### Band gap, mean nearest-neighbour distance and formation energy for crystals that contain sulfur

This memo covers 9 crystals that contain sulfur. Their band gap, mean nearest-neighbour distance and formation energy were calculated with VASP 6.6.1 using rev-vdW-DF2, and the results are tabulated below.

```
crystal,structure,band gap (eV),mean nearest-neighbour distance (Å),formation energy (eV/atom)
ZrS3,P2_1/m,1.041,2.35,-1.42
HfS2,CdI2 type,0.911,2.54,-1.73
SnPS3,C2/m,0.832,2.20,-0.41
Sn4SeS3,P1,0.617,2.65,-0.56
Hf3Se2S4,P3m1,0.508,2.57,-1.60
Ge4TeSeS2,Pmm2,0.321,2.50,-0.20
Co3Se2S,P4/nmm,0.000,2.24,-0.35
GePbCS,R3m,0.000,2.17,0.40
Re2TeSeS2,P3m1,0.000,2.48,-0.16
```

Splitting the table, the 5 crystals that contain selenium give a mean band gap of 0.289 eV and the others 0.696 eV. A larger band gap tends to go with a lower formation energy, although not in every case. This does not hold for every pair. SnPS3 has the larger band gap (0.832 eV against 0.508 eV for Hf3Se2S4), yet its formation energy is higher: -0.41 eV/atom against -1.60 eV/atom. It should be borne in mind that some of these crystals exist only on paper, and the calculations do not establish whether all of them can be made.